# Density and mean nearest-neighbour distance of crystals that contain tantalum

This table holds calculated density and mean nearest-neighbour distance for 8 crystals that contain tantalum. The calculations used PET-OMat-S and were run in UPET 0.3.1. Mean atomic masses are given from the formula and are not calculation results.

```
crystal   structure  density (g/cm³)  mean atomic mass (u)  mean nearest-neighbour distance (Å)
Ta3N5          Imm2             10.9                 76.61                                 2.02
TaNb3N4          Pm              8.0                 64.46                                 2.07
TaCrN2           Cm              9.5                 65.24                                 2.08
Ta3CN2         Ima2             13.7                 97.15                                 2.10
Ta5VC6        P-3m1             13.1                 85.65                                 2.21
Ta4GaSe8      F-43m              8.2                109.64                                 2.52
Ta2As3P          Cm              9.6                102.94                                 2.60
TaGe         I4_1md             11.7                126.79                                 2.65
```

In most cases, the crystal with the higher mean atomic mass also has the larger mean nearest-neighbour distance. Compare Ta3N5 with TaNb3N4. The mean atomic mass is 76.61 u for Ta3N5 and 64.46 u for TaNb3N4. The mean nearest-neighbour distance is 2.02 Å for Ta3N5 and 2.07 Å for TaNb3N4, so Ta3N5 has the smaller mean nearest-neighbour distance despite its higher mean atomic mass.